# Calculated density of states near the Fermi level, mean nearest-neighbour distance and formation energy for crystals of space group C2/m

We calculate the density of states near the Fermi level, mean nearest-neighbour distance and formation energy of 10 crystals of space group C2/m with LDA, running SIESTA 5.4.2, and collect the results in this table.

```
crystal    DOS within 0.2 eV of the Fermi level (states/eV per atom)  mean nearest-neighbour distance (Å)  formation energy (eV/atom)
Al4CuRu                                                          0.2                                2.564                     -0.3729
Al4CuRh                                                          0.3                                2.587                     -0.4284
HfTi2MoC4                                                        0.3                                2.152                     -0.7907
Hf2VWC4                                                          0.4                                2.159                     -0.6783
PdPtSe2                                                          0.6                                2.440                     -0.2104
CdNiPt2                                                          1.0                                2.643                     -0.1332
TaNbN2                                                           0.4                                2.127                     -1.5881
TaW4                                                             0.4                                2.713                     -0.0779
TaAl6W                                                           0.4                                2.664                     -0.2356
Ni2Cu5                                                           0.5                                2.448                      0.0182
```

TaW4 has the largest mean nearest-neighbour distance in the table, at 2.713 Å, and TaNbN2 has the smallest, at 2.127 Å. The formation energy and the mean nearest-neighbour distance tend to rise together: a higher formation energy usually comes with a larger mean nearest-neighbour distance. Compare Ni2Cu5 with TaAl6W: Ni2Cu5 has a higher formation energy (0.0182 eV/atom against -0.2356 eV/atom), and still its mean nearest-neighbour distance is smaller (2.448 Å against 2.664 Å).